This data set contains 17 films that contain carbon. For each, Quantum ESPRESSO with PBE provides the calculated work function, density of states near the Fermi level and mean nearest-neighbour distance.

```
crystal         crystal structure                     film  work function (eV)  DOS within 0.2 eV of the Fermi level (states/eV per atom)  mean nearest-neighbour distance (Å)
Zr3CN2(010)                  Immm                    6.9 Å                 2.6                                                        0.3                               2.2498
Ti2Ta3C5(001)                   –  11 Å, Ti at the surface                 3.9                                                        0.4                               2.1557
ZrHf2C3(001)                 Immm                   19.8 Å                 3.6                                                        0.3                               2.2873
HfTaC2(10-10)                R-3m                    4.6 Å                 4.3                                                        0.6                               2.0935
Ta2NbCN2(010)                Amm2                   18.5 Å                 4.5                                                        0.4                               2.0804
Nb4CS2N(11-20)              P-3m1                    5.0 Å                 3.8                                                        0.5                               2.2176
NbC(110)              zinc blende                    8.6 Å                 4.0                                                        0.4                               2.0435
Nb4CN2(100)                I4/mmm                    8.9 Å                 3.3                                                        0.5                               2.1329
ZrC(110)                rock salt                    5.0 Å                 3.5                                                        0.5                               2.2898
Ti2SiC(100)                P2_1/m                   14.0 Å                 3.5                                                        0.6                               2.1987
ZrHfC2(10-10)                R-3m                    4.8 Å                 3.9                                                        0.9                               2.1593
Nb2CN(100)                   Imm2                    7.5 Å                 4.0                                                        0.7                               2.1402
HfNbCN(110)                P4/mmm                   11.2 Å                 3.2                                                        0.4                               2.1940
Ti4CN(100)                   C2/m                   13.4 Å                 3.8                                                        0.7                               2.0716
Hf2CN(100)                   C2/m                    4.9 Å                 3.5                                                        0.5                               2.2269
Ti5C2N3(100)                 C2/m                   13.1 Å                 4.2                                                        0.5                               2.0468
Ta4WC5(100)                  I4/m                   14.1 Å                 3.9                                                        0.3                               2.1296
```

At 2.2898 Å, the mean nearest-neighbour distance of ZrC(110) is the largest in the table. NbC(110) sits at the other end with 2.0435 Å. As a rule, though not without exceptions, the work function is smaller where the mean nearest-neighbour distance is larger. Nb4CS2N(11-20) breaks the pattern relative to Nb4CN2(100). Its mean nearest-neighbour distance is larger (2.2176 Å against 2.1329 Å), while its work function is larger (3.8 eV against 3.3 eV).